Crystals that contain molybdenum: density, maximum zone-centre phonon frequency without LO shift and volume per atom

Calculated values of density, maximum zone-centre phonon frequency without LO shift and volume per atom are tabulated for 10 crystals that contain molybdenum. The method is PW91 and the program SIESTA 5.4.2. The mean atomic mass needs no calculation beyond the formula itself.

```
crystal  structure  density (g/cm³)  max. phonon at Γ, no LO shift (cm⁻¹)  volume per atom (Å³)  mean atomic mass (u)
MoSi2       P6_222            6.153                                   413                 13.68                    51
TaMo5         P2/m           11.275                                   253                 16.22                   110
NbRu6Mo     P4/mmm           11.272                                   204                 14.64                    99
Re2MoO9       Cmmm            5.681                                   816                 14.92                    51
WMoO6        Fm-3m            5.550                                  1022                 14.06                    47
MoC      rock salt            8.530                                   382                 10.51                    54
AgMo          Pmma           10.206                                   204                 16.58                   102
AlRu2Mo    Heusler            9.360                                   309                 14.42                    81
NbMoN2       P-6m2            8.551                                   619                 10.53                    54
WMoO6         P4mm            5.401                                   995                 14.44                    47
```

For the 3 crystals that contain oxygen, the mean maximum zone-centre phonon frequency without LO shift is 944 cm⁻¹. The remaining crystals give 341 cm⁻¹. There is a general tendency for the maximum zone-centre phonon frequency without LO shift to decrease as the mean atomic mass increases. Compare TaMo5 with NbRu6Mo: the mean atomic mass is 110 u and 99 u respectively, so TaMo5 has the higher mean atomic mass, yet its maximum zone-centre phonon frequency without LO shift is higher (253 cm⁻¹ against 204 cm⁻¹).